## Computed band gaps for crystals of space group R-3m that contain oxygen

Listed here are 6 crystals of space group R-3m that contain oxygen together with their band gaps, which were computed with r2SCANh using VASP 6.6.1. The calculations start from structures that had already been relaxed with PBEsol. The column of mean atomic masses is taken from the formulas and does not come from the calculations.

| crystal | mean atomic mass (u) | band gap (eV) |
|---|---|---|
| HgPbO2 | 109.9 | 2.06 |
| CuPb2BrO2 | 98.3 | 2.66 |
| BaHgO2 | 92.5 | 3.71 |
| SrHgO2 | 80.1 | 3.71 |
| NiO | 37.3 | 3.96 |
| NaGaO2 | 31.2 | 4.80 |

The band gap ranges from 2.06 eV for HgPbO2 up to 4.80 eV for NaGaO2. There is a general tendency for the mean atomic mass to be lower in crystals whose band gap is larger.